For 10 films with (100) faces, the surface energy, mean nearest-neighbour distance and ionisation energy given below were calculated with LDA using VASP.

```
crystal          crystal structure    film  surface energy (J/m²)  mean nearest-neighbour distance (Å)  ionisation energy (eV)
Mg3Zn2O5(100)                 C2/m  12.8 Å                  2.892                                1.996                    4.31
B3PN2(100)                    Imm2   4.1 Å                  1.938                                1.573                    6.09
Li3AlGa2O6(100)               C2/m  12.9 Å                  1.918                                1.919                    5.50
HfTiO4(100)                P-42_1m   7.0 Å                  1.389                                1.895                    7.85
ZrO2(100)                 P4_2/nmc   7.1 Å                  1.387                                2.005                    6.04
Au4S3O3(100)                    C2  17.1 Å                  1.265                                2.089                    6.05
HfO2(100)                 P4_2/nmc   3.5 Å                  1.249                                1.964                    6.34
ZrHfO4(100)                   Pmmn   3.5 Å                  1.214                                1.970                    6.33
Al2InAs3(100)                I-4m2   6.1 Å                  0.854                                2.475                    5.31
CO2(100)                  P4_12_12   6.0 Å                 −0.021                                1.288                    8.88
```

The mean nearest-neighbour distance and the ionisation energy tend to move in opposite directions: a larger mean nearest-neighbour distance usually means a lower ionisation energy. The tendency does not hold for Au4S3O3(100) and Mg3Zn2O5(100). Although Au4S3O3(100) has the larger mean nearest-neighbour distance, 2.089 Å compared with 1.996 Å, its ionisation energy of 6.05 eV is higher than the 4.31 eV of Mg3Zn2O5(100). Another exception is HfO2(100) compared with B3PN2(100). Although HfO2(100) has the larger mean nearest-neighbour distance, 1.964 Å against 1.573 Å for B3PN2(100), it has a higher ionisation energy: 6.34 eV against 6.09 eV.